Calculated distance to the site's neighbours and change in volume per atom for point defects in crystals that contain antimony

The workflow computed distance to the site's neighbours and change in volume per atom for 10 point defects in crystals that contain antimony. It used PBE as the method and VASP as the program. The results are collected in the following table.

\begin{tabular}{lrrrr}
\hline
crystal & crystal structure & defect & mean distance to neighbours (Å) & change in volume (\%) \\
\hline
Al2In3SbAs4 & R3m & Mg-doped, cell of 30 atoms & 2.66 & 0.32 \\
Cu3SbSe4 & I-42m & 16.7\% Cd & 2.67 & 5.22 \\
LaZnSbO & P4/nmm & S-doped, cell of 32 atoms & 2.68 & 2.91 \\
GaSb & zinc blende & 12.5\% Si & 2.70 & 0.82 \\
ZnSiSb2 & P3m1 & 11.1\% Ga & 2.74 & 0.10 \\
In5Sb3As2 & R3m & Sn-doped, cell of 30 atoms & 2.81 & -0.06 \\
TlSbPF & R3m & Pb-doped, cell of 28 atoms & 2.86 & -4.33 \\
Sb & C2/m & 6.25\% Sn, −1\% biaxial strain in the (10-10) plane & 2.97 & -0.72 \\
InAlSb2 & Pmm2 & Hf-doped, cell of 32 atoms & 3.12 & 0.21 \\
KSb2 & C2/m & 16.7\% Sr & 3.85 & -2.20 \\
\hline
\end{tabular}

For Cu3SbSe4 with 16.7% Cd, the change in volume per atom is 5.22 %. No other crystal in the table reaches this value. At the other end, Pb-doped TlSbPF has the smallest change in volume per atom, -4.33 %. Sorting by distance to the site's neighbours gives a rough picture of the change in volume per atom. Crystals with a larger distance to the site's neighbours mostly have a smaller change in volume per atom. The tendency does not hold for every pair. For S-doped LaZnSbO, the distance to the site's neighbours is larger than for Mg-doped Al2In3SbAs4 (2.68 Å and 2.66 Å), but the change in volume per atom is larger (2.91 % and 0.32 %). A further exception concerns Hf-doped InAlSb2 and Sn-doped In5Sb3As2. Of the two, Hf-doped InAlSb2 has the larger distance to the site's neighbours: 3.12 Å compared with 2.81 Å. Yet the change in volume per atom of Hf-doped InAlSb2 is larger than that of Sn-doped In5Sb3As2: 0.21 % compared with -0.06 %. The distance to the site's neighbours is almost equal for Cu3SbSe4 with 16.7% Cd (2.67 Å) and GaSb with 12.5% Si (2.70 Å). The change in volume per atom, however, is 5.22 % for the first and 0.82 % for the second.